This table covers 9 crystals that contain caesium. Listed are band gaps, calculated at the LDA level with FLEUR. Crystal structures were relaxed beforehand with r2SCAN. Unlike the other columns, mean atomic mass follows from the formula alone.

```
crystal       structure  band gap (eV)  mean atomic mass (u)
CsRbNaYCl6        F-43m            4.9                  54.3
CsF           rock salt            5.1                  76.0
CsZnP             P-6m2            0.5                  76.4
CsScSe2            R-3m            1.2                  84.0
CsAsBr4            Cmmm            1.5                  87.9
CsBr          CsCl type            4.0                 106.4
CsSnI2Cl         P4/mmm            0.3                 108.2
Cs5Cd2As3        I4/mmm            0.0                 111.4
CsBi2       cubic Laves            0.0                 183.6
```

The mean atomic mass of CsBr is 106.4 u, close to 108.2 u for CsSnI2Cl. Their band gap values, 4.0 eV and 0.3 eV, are clearly apart. The table shows a tendency for band gap to be smaller where mean atomic mass is higher. Compare CsBr and CsZnP: CsBr has the higher mean atomic mass (106.4 u, 76.4 u), yet its band gap of 4.0 eV is larger than that of CsZnP, 0.5 eV.